The table below gives the densities of states near the Fermi level of 7 crystals that contain silver, as calculated with r2SCAN in GPAW 26.7.0. These calculations start from structures that had been relaxed with PBEsol. The mean atomic mass is not a result of the calculations. It follows directly from the chemical formula.

| crystal | DOS within 0.2 eV of the Fermi level (states/eV per atom) | mean atomic mass (u) |
|---|---|---|
| LiAg2Bi (Heusler) | 0.126 | 107.9 |
| AgAu (Pmmn) | 0.268 | 152.4 |
| Al3Cu2Ag (C2) | 0.280 | 52.7 |
| Ag3Au (Cu3Au type) | 0.288 | 130.1 |
| Al3Ag (Cu3Au type) | 0.321 | 47.2 |
| AgBi (P4/mmm) | 0.370 | 158.4 |
| Cu3AgRh2 (Pm) | 0.756 | 84.1 |

Comparison of the mean atomic mass with the density of states near the Fermi level reveals no consistent tendency in either direction.